## Table: maximum zone-centre phonon frequency without LO shift and mean nearest-neighbour distance for crystals of space group P-4m2 that contain nitrogen

Below are the maximum zone-centre phonon frequency without LO shift and mean nearest-neighbour distance of 17 crystals of space group P-4m2 that contain nitrogen. None of these numbers comes from experiment. They were all calculated in SevenNet at the SevenNet-l3i5 level.

```
crystal	max. phonon at Γ, no LO shift (cm⁻¹)	mean nearest-neighbour distance (Å)
GaAlN2	702.6	1.9208
Ga3InN4	639.0	2.0048
TiAlN2	619.1	1.9362
ScGaN2	614.3	2.0303
GaInN2	595.5	2.0412
Hf3Ti5N8	575.8	2.1599
YGaN2	573.6	2.0933
LiAgSnN2	572.7	2.1732
GaSbN2	558.5	2.0641
Cu2NF	538.7	1.9580
Cu2BrN	526.3	2.0982
KNaZrN2	519.1	2.3632
In4Sb3N	313.1	2.6494
La2I2NCl	294.7	2.9735
Y2I2NCl	292.0	2.8688
Bi2I2NCl	282.4	2.9353
Gd2I2NCl	276.1	2.8932
```

Now compare mean nearest-neighbour distance and maximum zone-centre phonon frequency without LO shift. Crystals with a larger mean nearest-neighbour distance mostly have a lower maximum zone-centre phonon frequency without LO shift. This is a tendency, not a strict rule. Here is a case that breaks the rule. Hf3Ti5N8 has a mean nearest-neighbour distance of 2.1599 Å, Cu2NF one of 1.9580 Å. So the mean nearest-neighbour distance is larger for Hf3Ti5N8. Its maximum zone-centre phonon frequency without LO shift is 575.8 cm⁻¹, though, and that is higher than 538.7 cm⁻¹ for Cu2NF. In this set, La2I2NCl has the largest mean nearest-neighbour distance: 2.9735 Å. GaAlN2 lies at the other end, with 1.9208 Å.